We ran CHGNet 0.3.0+D3(BJ) calculations in the chgnet package on 7 films that contain nitrogen and collected their mean nearest-neighbour distance and surface energy in the table below.

| crystal | crystal structure | film | mean nearest-neighbour distance (Å) | surface energy (J/m²) |
|---|---|---|---|---|
| Sc2InN3(100) | C2/m | 4.8 Å | 2.169 | 1.696 |
| Si3N4(0001) | P6_3/m | 7.3 Å | 1.687 | 2.668 |
| YSc2InN4(100) | I-4m2 | 9.3 Å | 2.211 | 0.885 |
| AlGa4InN6(010) | Cm | 14.7 Å | 1.924 | 1.349 |
| MgSiN2(100) | Pna2_1 | 8.0 Å | 1.783 | 1.972 |
| Si2GeN4(001) | P2_1/m | 13.6 Å | 1.747 | 1.977 |
| Ge3N4(0001) | P6_3/m | 6.2 Å | 1.804 | 1.631 |

On the whole, the surface energy goes down as the mean nearest-neighbour distance goes up. Expect some exceptions. Take Sc2InN3(100) (mean nearest-neighbour distance 2.169 Å, surface energy 1.696 J/m²) and AlGa4InN6(010) (mean nearest-neighbour distance 1.924 Å, surface energy 1.349 J/m²). The first has the larger mean nearest-neighbour distance, but its surface energy is higher, which goes against the trend. Of all the entries, YSc2InN4(100) has the largest mean nearest-neighbour distance, at 2.211 Å, and Si3N4(0001) has the smallest, at 1.687 Å.